For 12 crystals of three elements, longitudinal speed of sound, shear modulus and volume per atom were computed. The method was PET-MAD-S 1.6, and the program was UPET. The table shows the results.

```
crystal              longitudinal speed of sound (km/s)  shear modulus (GPa)  volume per atom (Å³)
CsRb3F4 (Pm-3m)                                     3.3                 13.0                 23.65
In2TeS (Fdd2)                                       2.9                 15.1                 29.45
Zn3CdF8 (C2/m)                                      5.1                 32.4                 12.34
GaCuTe2 (I-42d)                                     3.8                 24.2                 27.42
ZrNF (half-Heusler)                                 7.0                 59.9                 11.53
Si7Ge3Sn2 (Cm)                                      5.7                 42.9                 22.90
Zn4TeSe3 (Cm)                                       4.2                 27.3                 24.19
NbSiC2 (R3m)                                        8.2                 96.5                 12.19
SrCa3Mg8 (P3m1)                                     5.3                 18.4                 29.51
Ga4SbP3 (P-43m)                                     5.2                 43.5                 22.23
W2Ge3C5 (I-4m2)                                     5.6                 57.8                 12.33
Li2Ag3Au3 (P-3m1)                                   3.1                 22.2                 16.55
```

Sorted by longitudinal speed of sound, the crystals show a mostly rising shear modulus. A crystal with a higher longitudinal speed of sound usually has a higher shear modulus. SrCa3Mg8 and Zn4TeSe3 break the trend. The longitudinal speed of sound is higher for SrCa3Mg8 (5.3 km/s) than for Zn4TeSe3 (4.2 km/s). The shear modulus is lower for SrCa3Mg8 (18.4 GPa) than for Zn4TeSe3 (27.3 GPa). NbSiC2 has the highest shear modulus in the table, 96.5 GPa. The lowest shear modulus belongs to CsRb3F4, with 13.0 GPa.